Calculated ionisation energy, band gap and surface energy of films that contain fluorine

I calculated the ionisation energy, band gap and surface energy for 10 films that contain fluorine with PBEsol, using Quantum ESPRESSO 7.5, and list the results below.

```
crystal,crystal structure,film,ionisation energy (eV),band gap (eV),surface energy (J/m²)
CsKSiF6(110),F-43m,12.1 Å,7.85,6.684,0.12
Cs2PdF6(110),Fm-3m,9.5 Å,7.13,2.031,0.15
Cs2SiF6(110),Fm-3m,12.5 Å,7.85,6.569,0.16
CsHF2(100),I4/mcm,6.1 Å,7.64,6.428,0.16
Li2TiF6(001),P4_2/mnm,8.9 Å,8.39,4.748,0.24
CsF(110),rock salt,12.6 Å,5.22,4.489,0.26
NaF(001),rock salt,11.6 Å,6.81,5.729,0.29
Ba2HF3(11-20),R3m,4.4 Å,4.28,3.470,0.39
ZnPbPF(100),P4/nmm,5.9 Å,4.83,0.772,0.59
LaOF(11-20),R-3m,8.0 Å,4.81,3.695,0.86
```

CsKSiF6(110) has the largest band gap in the table, at 6.684 eV, and ZnPbPF(100) the smallest, at 0.772 eV. I see a general tendency for ionisation energy and band gap to increase together. Cs2PdF6(110) goes against this. Its ionisation energy is higher than that of CsF(110) (7.13 eV against 5.22 eV), yet its band gap is smaller (2.031 eV against 4.489 eV). Li2TiF6(001) and CsHF2(100) likewise go against the tendency. Although Li2TiF6(001) has the higher ionisation energy of the two, at 8.39 eV versus 7.64 eV for CsHF2(100), its band gap of 4.748 eV is smaller than that of CsHF2(100), which is 6.428 eV. ZnPbPF(100) and LaOF(11-20) have nearly the same ionisation energy (4.83 eV and 4.81 eV) but clearly different band gap (0.772 eV and 3.695 eV).